### Crystals that contain bismuth: elastic constant C12 and elastic constant C44

For 17 crystals that contain bismuth I computed the elastic constant C12 and elastic constant C44 with LDA in GPAW, and the results are collected in the table below. The mean atomic mass is included for reference and follows from the formula, not from any calculation.

| crystal | structure | C12 (GPa) | mean atomic mass (u) | C44 (GPa) |
|---|---|---|---|---|
| BaLiBi | P6_3/mmc | 13.8 | 117.75 | 28.3 |
| Na3BiSe4 | I-43m | 18.7 | 74.23 | 4.5 |
| KSnBi | P6_3mc | 19.4 | 122.26 | 15.0 |
| CaLiBi | half-Heusler | 20.5 | 85.33 | 13.3 |
| BaMg2Bi2 | P-3m1 | 22.5 | 120.78 | 27.5 |
| BaCa2Bi2 | P-3m1 | 25.4 | 127.09 | 24.7 |
| Cs2NaBiF6 | Fm-3m | 25.6 | 61.18 | 17.8 |
| Li3Bi | Fm-3m | 26.7 | 57.45 | 47.0 |
| Ca3BiN | Pm-3m | 28.1 | 68.64 | 53.9 |
| Al2BiAs | P3m1 | 41.4 | 84.47 | 22.8 |
| Ba2AgAuBi2 | P-6m2 | 49.9 | 166.24 | 25.4 |
| NaTi2BiO6 | P4mm | 81.1 | 42.37 | 17.7 |
| InBi3N4 | Pm-3m | 84.3 | 99.72 | 59.9 |
| TiCoBi | half-Heusler | 91.8 | 105.26 | 52.0 |
| CoBi | NiAs type | 97.3 | 133.96 | 89.5 |
| ScAlBi2O6 | R3 | 138.2 | 58.59 | 61.6 |
| LaScAlBiO6 | R3 | 150.4 | 51.58 | 91.2 |

There is a general tendency for the elastic constant C44 to be higher where the elastic constant C12 is higher, with some exceptions. One pair that goes against the trend is NaTi2BiO6 and BaLiBi. The elastic constant C12 is 81.1 GPa for NaTi2BiO6 and 13.8 GPa for BaLiBi, while the elastic constant C44 is 17.7 GPa and 28.3 GPa, so the elastic constant C44 of NaTi2BiO6 is lower despite its higher elastic constant C12. Al2BiAs and BaMg2Bi2 also go against the trend: Al2BiAs has the higher elastic constant C12 (41.4 GPa against 22.5 GPa), yet its elastic constant C44 is lower, at 22.8 GPa compared with 27.5 GPa for BaMg2Bi2. The elastic constant C44 is highest for LaScAlBiO6, at 91.2 GPa, and lowest for Na3BiSe4, at 4.5 GPa. The 3 crystals that contain sodium have a mean elastic constant C44 of 13.3 GPa, against 43.7 GPa for the rest.